# Table of formation energy and volume per atom for crystals that contain carbon

The following table covers 7 crystals that contain carbon and gives their formation energy and volume per atom as calculated with PBE in VASP.

| crystal | structure | formation energy (eV/atom) | volume per atom (Å³) |
|---|---|---|---|
| Ta2GeC | P-4m2 | 0.283 | 19.0 |
| HfNbC2 | Fmmm | -0.832 | 11.8 |
| TbFe3NiC | P6/mmm | -0.131 | 12.4 |
| Zr3Hf2NbC3N3 | P31m | -1.172 | 12.2 |
| Mo3GeSnC3 | P3m1 | 0.539 | 15.8 |
| La3Ni8B4C2 | Fmmm | -0.159 | 12.1 |
| Si5Ge2C | Pm | 0.277 | 18.4 |

- In general, where the formation energy is higher, the volume per atom is larger too.
- HfNbC2 and Zr3Hf2NbC3N3 go the other way. HfNbC2 has the higher formation energy, -0.832 eV/atom against -1.172 eV/atom, and still its volume per atom is smaller, 11.8 Å³ against 12.2 Å³.
- Splitting the table, the 3 crystals that contain germanium give a mean formation energy of 0.366 eV/atom, the remaining ones -0.574 eV/atom.
- At 0.539 eV/atom, the formation energy of Mo3GeSnC3 is the highest in the set. Zr3Hf2NbC3N3 has the lowest, -1.172 eV/atom.